Volume per atom, minimum direct gap and effective hole mass of crystals of space group P-6m2

The table below lists the volume per atom, minimum direct gap and effective hole mass of 7 crystals of space group P-6m2, calculated with LDA in Quantum ESPRESSO 7.5. The mean atomic mass in the table is not a result of the calculations but follows directly from the formula.

```
crystal	volume per atom (Å³)	mean atomic mass (u)	minimum direct gap (eV)	hole mass (mₑ)
GaBPN	15.1	31.38	0.739	0.21
GaInS2	22.5	62.17	0.952	0.31
WMoSe2S2	18.1	83.64	0.787	0.75
Sc2AlGaO6	10.4	28.26	3.543	1.10
AlB3N4	10.4	14.43	2.329	1.21
WMoTe4	24.2	131.70	0.981	1.24
Ca2IBr3	38.6	74.46	3.040	2.13
```

- The largest minimum direct gap in the table is found for Sc2AlGaO6 (3.543 eV), and the smallest minimum direct gap for GaBPN (0.739 eV).
- Where a crystal has a larger minimum direct gap than another, its effective hole mass is in most cases larger as well.
- A counterexample is given by Sc2AlGaO6 and WMoTe4. Although Sc2AlGaO6 has the larger minimum direct gap (3.543 eV against 0.981 eV), a smaller effective hole mass is obtained for it (1.10 mₑ against 1.24 mₑ).